Using VASP at the G0W0@PBE level, we computed the minimum direct gaps of 9 crystals of space group P-3m1. The table collects these results. Keep in mind that the geometries come from a rev-vdW-DF2 relaxation carried out beforehand. No calculation is behind the mean atomic mass. The formula of each crystal determines it.

| crystal | minimum direct gap (eV) | mean atomic mass (u) |
|---|---|---|
| Ge2Sb2Te5 | 0.360 | 114 |
| Sc2Ge2Se5 | 1.087 | 70 |
| Y2Ge2Te5 | 1.242 | 107 |
| Sc2Ge2S5 | 1.256 | 44 |
| Y2Ge2O5 | 1.367 | 45 |
| Ga2Ge2O5 | 1.431 | 41 |
| Sc2Ge2O5 | 1.488 | 35 |
| Hf2PtSe2S4 | 1.879 | 93 |
| Mg3H4O5 | 6.591 | 13 |

Crystals with a larger minimum direct gap mostly have a lower mean atomic mass, although this is a tendency rather than a strict rule. Hf2PtSe2S4 and Sc2Ge2S5 go against this. The minimum direct gap is larger for Hf2PtSe2S4 (1.879 eV) than for Sc2Ge2S5 (1.256 eV), whereas the mean atomic mass of Hf2PtSe2S4, 93 u, is higher than that of Sc2Ge2S5, 44 u.